Below are 10 single layers that contain selenium. For each, the minimum direct gap and electron affinity are given. The values come from r2SCAN calculations in VASP 6.6.1. The crystal structures were relaxed beforehand with a different method, r2SCAN+D3(BJ).

```
crystal	minimum direct gap (eV)	electron affinity (eV)
Hf3SeS5	2.107	5.021
GaSe	2.580	3.462
GaIn5Te3Se3	1.970	3.943
GeAsSe	2.286	3.673
Bi2Te2Se	1.475	4.471
Bi2TeSe2	1.656	4.684
InSe	2.414	3.595
ZrHf4Se10	1.604	4.968
AlSe	3.037	3.368
PtSe2	1.799	4.359
```

The largest electron affinity belongs to Hf3SeS5, at 5.021 eV. The smallest electron affinity belongs to AlSe, at 3.368 eV. As a rule, the minimum direct gap is smaller where the electron affinity is larger. The rule is not strict. Compare Hf3SeS5 and Bi2Te2Se. The electron affinity of Hf3SeS5 is larger: 5.021 eV against 4.471 eV. But its minimum direct gap is larger: 2.107 eV against 1.475 eV.